# Results for crystals of three elements: Poisson's ratio and minimum optical phonon frequency

The table below lists the Poisson's ratio and minimum optical phonon frequency of 10 crystals of three elements, calculated with PET-OMat-S in UPET.

\begin{tabular}{lrr}
\hline
crystal & Poisson's ratio & min. optical phonon at Γ (cm⁻¹) \\
\hline
TiWC (P3m1) & 0.2905 & 186 \\
ZrHfN2 (P4/mmm) & 0.2736 & 169 \\
CoRuSi4 (P4/mmm) & 0.3686 & 145 \\
MnFePd2 (I-4m2) & 0.3345 & 143 \\
Si3Sn2C3 (Cm) & 0.2511 & 100 \\
Mn2Pd5Pt (P4/mmm) & 0.3390 & 96 \\
Ge2TeSe (Cm) & 0.2498 & 70 \\
FeNiSn2 (P6/mmm) & 0.2923 & 60 \\
Ta3V3N4 (P4mm) & 0.3539 & 41 \\
TlMo6Te8 (R-3) & 0.2573 & 31 \\
\hline
\end{tabular}

No clear trend connects the Poisson's ratio with the minimum optical phonon frequency among these crystals.